In this section I turn to 7 point defects in crystals that contain cadmium. Their defect formation energy and maximum shift of a host atom, as listed below, come from calculations with PET-MAD-S 1.6+D3(BJ) that I carried out in UPET 0.3.1.

```
crystal     crystal structure                                                                 defect  defect formation energy (eV)  max. shift of a host atom (Å)
Cd4Hg2Se5S                 Cm                                       S interstitial, cell of 37 atoms                           1.1                           1.25
CdS                       R3m  S vacancy, −0.75% biaxial strain in the (111) plane, cell of 31 atoms                           1.3                           0.62
ZnCd2HgS4                P3m1                    S vacancy (next to 1 Cd and 3 Hg), cell of 31 atoms                           1.7                           0.62
Cd5HgTe6                 P3m1                      Te-on-Cd antisite (site 2 of 5), cell of 36 atoms                           2.5                           0.35
CdHgSeS                  P3m1                                           Cd vacancy, cell of 35 atoms                           3.2                           0.32
ZnCdTe2                  P3m1                   Te vacancy (next to 1 Cd and 3 Zn), cell of 35 atoms                           3.5                           1.60
Zn5CdTe6                   Cm                             Te vacancy (site 3 of 6), cell of 23 atoms                           3.7                           1.15
```

I can see no clear relation between maximum shift of a host atom and defect formation energy in this table. The largest maximum shift of a host atom in the table belongs to the Te vacancy in ZnCdTe2 and the smallest to the Cd vacancy in CdHgSeS.